Calculated minimum direct gaps for crystals that contain carbon

This table holds calculated minimum direct gaps for 12 crystals that contain carbon. The method was HSE06, and the program was VASP 6.6.1. Before these calculations, all structures had been relaxed with r2SCAN. Mean atomic mass needs no calculation and is derived from the formula.

| crystal | structure | mean atomic mass (u) | minimum direct gap (eV) |
|---|---|---|---|
| MgAl2C2 | P-3m1 | 20.5 | 3.88 |
| GeC3O8 | C2 | 19.7 | 6.52 |
| Si7C | I-42m | 26.1 | 0.98 |
| CO2 | P6_222 | 14.7 | 8.62 |
| SiSn5C6 | P31m | 57.8 | 2.38 |
| Si5SnC6 | Cm | 27.6 | 3.49 |
| Se2C | C222_1 | 56.7 | 1.62 |
| B4C | R-3m | 11.1 | 2.57 |
| K2PtC2 | P-3m1 | 59.5 | 1.65 |
| Al4SeC2S | I-4 | 30.4 | 2.30 |
| Ti2CN4 | P-3m1 | 23.4 | 2.63 |
| TiSiC2 | P3m1 | 25.0 | 1.73 |

- The minimum direct gap is largest for CO2 and smallest for Si7C.
- Broadly, mean atomic mass falls as minimum direct gap rises.
- An exception is SiSn5C6. Its minimum direct gap, 2.38 eV, is larger than that of Si7C, 0.98 eV, but its mean atomic mass, 57.8 u, is higher than the 26.1 u of Si7C.
- Mean atomic mass values of 20.5 u for MgAl2C2 and 11.1 u for B4C give another exception: the mean atomic mass of MgAl2C2 is higher, although its minimum direct gap is larger (3.88 eV against 2.57 eV).